For 9 crystals of space group I4/m, the table gives the minimum direct gaps. These values come from calculations with HSE06, carried out in VASP. For the structures themselves we relied on a previous relaxation with PBE. The mean atomic mass is not a calculated result. It follows directly from the formula.

| crystal | mean atomic mass (u) | minimum direct gap (eV) |
|---|---|---|
| B2Te5 | 94.2 | 1.68 |
| TiSnPb2O6 | 67.7 | 3.64 |
| PbTiO3 | 60.6 | 3.66 |
| Sr2ZrTiO6 | 41.0 | 4.14 |
| Sr2HfTiO6 | 49.8 | 4.20 |
| Ca2ZrTiO6 | 31.5 | 4.43 |
| Sr2ScNbO6 | 40.9 | 4.51 |
| Ca2ScNbO6 | 31.4 | 4.74 |
| Sr2ZrHfO6 | 54.1 | 5.42 |

No crystal in the table exceeds Sr2ZrHfO6 in minimum direct gap, which reaches 5.42 eV there, and none falls below B2Te5, at 1.68 eV. The minimum direct gap and the mean atomic mass tend to run against each other. Where the minimum direct gap is larger, the mean atomic mass is mostly lower. Sr2ZrHfO6 does not fit this tendency: its minimum direct gap is larger than that of Ca2ZrTiO6 (5.42 eV against 4.43 eV), yet its mean atomic mass is higher (54.1 u against 31.5 u). The 4 crystals that contain strontium have a mean minimum direct gap of 4.57 eV, the others one of 3.63 eV.